Calculations with PBE in GPAW 26.7.0 gave the distance to the site's neighbours, change in volume per atom and density of states near the Fermi level shown here. The table contains 15 point defects in crystals that contain titanium.

| crystal | crystal structure | defect | mean distance to neighbours (Å) | change in volume (%) | DOS within 0.4 eV of the Fermi level (states/eV per atom) |
|---|---|---|---|---|---|
| Ti3SiC2 | P6_3/mmc | Ge-doped, cell of 48 atoms | 2.7284 | 0.301 | 0.31 |
| Ti3Nb3Al2C4 | P-3m1 | 16.7% Sc | 2.2063 | 1.320 | 0.32 |
| Ba2TiNbO6 | P4/mmm | 16.7% Cl | 2.9194 | 21.190 | 0.34 |
| ZrTiSi2Ge2 | P2 | 25% Hf | 2.8511 | 1.501 | 0.35 |
| HfTi3Si4 | Pm | 12.5% Ge | 2.6562 | 0.998 | 0.40 |
| TiSi | Pnma | 6.25% Ge | 2.6192 | 0.530 | 0.43 |
| TiGa5Co | P4/mmm | Zr-doped, cell of 28 atoms | 2.9419 | 1.426 | 0.43 |
| TiPtSi2 | Pmn2_1 | 25% Ta | 2.7450 | 0.898 | 0.44 |
| ZrTi3Si4 | Pm | 16.7% V | 2.6614 | -1.259 | 0.46 |
| Ti8C5 | R-3m | 20% P | 2.3687 | 10.213 | 0.51 |
| HfTiW4 | F-43m | 6.25% Nb | 2.6898 | 0.425 | 0.52 |
| Ti3Rh5 | Pbam | 16.7% Hf | 2.8379 | 2.043 | 0.54 |
| TiN | rock salt | 25% S | 2.2271 | 15.028 | 0.59 |
| Ti2Al3Cu | Cm | 16.7% Zn | 2.7900 | -0.573 | 0.78 |
| Ti2AlGa | Pmmm | 12.5% Cd | 2.8871 | 0.883 | 0.83 |

Knowing the change in volume per atom of a crystal here gives no clear hint about its density of states near the Fermi level. The largest change in volume per atom in the table belongs to Ba2TiNbO6 with 16.7% Cl, at 21.190 %. The smallest belongs to ZrTi3Si4 with 16.7% V, at -1.259 %. TiPtSi2 with 25% Ta and Ti2AlGa with 12.5% Cd have nearly the same change in volume per atom, at 0.898 % and 0.883 %. Their values of the density of states near the Fermi level differ clearly, at 0.44 states/eV per atom and 0.83 states/eV per atom.